Computed gap between filled and empty levels and distance to the site's neighbours of point defects in crystals that contain lutetium

Below you will find gap between filled and empty levels and distance to the site's neighbours of 19 point defects in crystals that contain lutetium. The numbers come from PBEsol calculations run in the unnamed code.

| crystal | crystal structure | defect | gap between filled and empty levels (eV) | mean distance to neighbours (Å) |
|---|---|---|---|---|
| KLuS2 | C2/m | Bi-doped, −1.5% biaxial strain in the (10-10) plane, cell of 36 atoms | 0.000 | 3.00 |
| Lu4Sb3P | Pm-3m | Ca-doped, cell of 32 atoms | 0.000 | 2.98 |
| LuYO2F2 | R3m | Cl-doped, cell of 24 atoms | 5.074 | 2.86 |
| Lu4S5O | C2 | 5% As | 0.478 | 2.80 |
| LuTlSe2 | R-3m | 12.5% P | 0.000 | 2.74 |
| LuYCl6 | – | S-doped, sheet, cell of 32 atoms | 0.757 | 2.67 |
| LuYGa2O6 | Imm2 | 16.7% Cl | 0.000 | 2.61 |
| LaLuY2O6 | Pm | Sr-doped, cell of 30 atoms | 0.184 | 2.57 |
| SrLu2O4 | Cmcm | Ca-doped, cell of 28 atoms | 2.849 | 2.48 |
| LaLuF6 | P2/m | In-doped, cell of 32 atoms | 5.364 | 2.30 |
| Lu3GaO6 | R-3 | Pb-doped, cell of 40 atoms | 0.057 | 2.27 |
| LuGaO3 | P6_3cm | Sn-doped, cell of 30 atoms | 0.000 | 2.25 |
| Lu2NbVO8 | I-4 | Ti-doped, cell of 24 atoms | 0.000 | 2.18 |
| LuTa2InO8 | P2 | Sc-doped, cell of 48 atoms | 3.616 | 2.13 |
| LuVO4 | I4_1/amd | 4.17% P | 0.281 | 2.11 |
| LuAlGa2O6 | R3 | Zn-doped, cell of 40 atoms | 0.000 | 2.06 |
| LuScSi2O7 | C2 | Sb-doped, cell of 44 atoms | 0.271 | 2.03 |
| LuYTa2O8 | C2 | 12.5% N | 0.187 | 1.99 |
| LuAsO4 | I4_1/amd | Mo-doped, cell of 48 atoms | 0.000 | 1.82 |

Close gap between filled and empty levels values do not guarantee close distance to the site's neighbours values. Sr-doped LaLuY2O6 and LuYTa2O8 with 12.5% N sit at 0.184 eV and 0.187 eV for gap between filled and empty levels, but at 2.57 Å and 1.99 Å for distance to the site's neighbours. Knowing the gap between filled and empty levels of a crystal here tells you little about its distance to the site's neighbours.